**Table of volume per atom and maximum zone-centre phonon frequency without LO shift for crystals of space group I-4m2**

Below are the volume per atom and maximum zone-centre phonon frequency without LO shift of 8 crystals of space group I-4m2. None of these numbers are measured. They come from MACE-MPA-0 calculations done in MACE.

\begin{tabular}{lrr}
\hline
crystal & volume per atom (Å³) & max. phonon at Γ, no LO shift (cm⁻¹) \\
\hline
BaNiPdAs2 & 21.598 & 187.16 \\
Ta2Bi3N3O4 & 14.046 & 539.43 \\
SiGe2 & 22.190 & 334.72 \\
PbSb2Te4 & 35.021 & 109.37 \\
ZrSO & 19.277 & 486.28 \\
Y2ScInN4 & 13.507 & 477.16 \\
SnAs2Te2S2 & 25.724 & 254.79 \\
ZnPb2Se2S & 32.745 & 219.53 \\
\hline
\end{tabular}

Ta2Bi3N3O4 has the highest maximum zone-centre phonon frequency without LO shift, at 539.43 cm⁻¹, while PbSb2Te4 has the lowest, at 109.37 cm⁻¹. If you compare volumes per atom and maximum zone-centre phonon frequencies without LO shift, the crystals with the larger volumes per atom mostly have the lower maximum zone-centre phonon frequencies without LO shift. An example that does not fit is SnAs2Te2S2 against BaNiPdAs2: 25.724 Å³ against 21.598 Å³ in volume per atom, but 254.79 cm⁻¹ against 187.16 cm⁻¹ in maximum zone-centre phonon frequency without LO shift, so the maximum zone-centre phonon frequency without LO shift of SnAs2Te2S2 is higher.